Volume per atom, formation energy and minimum direct gap of crystals that contain boron

This table holds volume per atom, formation energy and minimum direct gap for 10 crystals that contain boron. The values come from r2SCAN+SOC calculations run in the unnamed code. The mean atomic mass needs no calculation, since the formula already fixes it.

| crystal | volume per atom (Å³) | formation energy (eV/atom) | minimum direct gap (eV) | mean atomic mass (u) |
|---|---|---|---|---|
| AgBSe2 (I-42d) | 19.1 | −0.13 | 2.11 | 69.16 |
| AlCu2BSe4 (I-4) | 19.2 | −0.45 | 1.80 | 60.10 |
| B3SbAsP (P3m1) | 14.4 | 0.03 | 1.56 | 43.35 |
| ScIn2BN4 (P3m1) | 13.1 | −0.39 | 0.95 | 42.68 |
| InBN2 (R3m) | 10.5 | 0.06 | 1.16 | 38.41 |
| ScGa2BN4 (P3m1) | 10.8 | −0.74 | 2.92 | 31.41 |
| ScBN2 (R3m) | 10.0 | −0.79 | 3.02 | 20.95 |
| ScAl2BN4 (P3m1) | 10.3 | −1.23 | 2.75 | 20.72 |
| AlBN2 (R3m) | 8.2 | −1.08 | 4.63 | 16.45 |
| B4C (R-3m) | 7.4 | −0.07 | 1.83 | 11.05 |

The minimum direct gap and the formation energy tend to move in opposite directions: a larger minimum direct gap usually comes with a lower formation energy. The tendency does not hold for AgBSe2 and AlCu2BSe4. The minimum direct gap of AgBSe2 is larger, at 2.11 eV against 1.80 eV, but its formation energy is higher: −0.13 eV/atom against −0.45 eV/atom.